## Calculated longitudinal speed of sound, mean nearest-neighbour distance and shear modulus of crystals that contain tin

This table covers 11 crystals that contain tin. The columns give longitudinal speed of sound, mean nearest-neighbour distance and shear modulus, calculated with MACE-MPA-0 in MACE.

\begin{tabular}{lrrrr}
\hline
crystal & structure & longitudinal speed of sound (km/s) & mean nearest-neighbour distance (Å) & shear modulus (GPa) \\
\hline
MnNi6Sn & P4/mmm & 5.702 & 2.5296 & 86 \\
LiLaSn2O6 & P4/mmm & 6.475 & 2.1905 & 72 \\
Mg3Al2SnO8 & Cm & 7.978 & 1.9419 & 71 \\
CaSc2SnO6 & R3 & 7.300 & 2.0981 & 69 \\
SnSiO3 & cubic perovskite & 6.575 & 2.0206 & 63 \\
KScSn2O6 & Amm2 & 6.300 & 2.1111 & 60 \\
Zr2SnPb3O9 & Cm & 4.763 & 2.1373 & 48 \\
Cd4SiSnO8 & P2/m & 5.348 & 2.0589 & 45 \\
CuPd2Sn & Pmm2 & 4.020 & 2.7481 & 33 \\
Ag3Pd3Sn2 & P-6m2 & 3.598 & 2.8938 & 27 \\
CdSnSeS & P4/mmm & 3.629 & 2.8641 & 20 \\
\hline
\end{tabular}

Sorted by longitudinal speed of sound, the crystals show a mostly falling mean nearest-neighbour distance. A crystal with a higher longitudinal speed of sound usually has a smaller mean nearest-neighbour distance. Compare LiLaSn2O6 and Cd4SiSnO8. For LiLaSn2O6, the longitudinal speed of sound is 6.475 km/s, for Cd4SiSnO8 it is 5.348 km/s. So the longitudinal speed of sound of LiLaSn2O6 is higher. But the mean nearest-neighbour distance of LiLaSn2O6, 2.1905 Å, is larger than that of Cd4SiSnO8, 2.0589 Å. A further exception follows. MnNi6Sn has a higher longitudinal speed of sound than Zr2SnPb3O9 (5.702 km/s against 4.763 km/s). Its mean nearest-neighbour distance is larger (2.5296 Å against 2.1373 Å). Ag3Pd3Sn2 has the largest mean nearest-neighbour distance in the table, 2.8938 Å. The smallest mean nearest-neighbour distance belongs to Mg3Al2SnO8, with 1.9419 Å.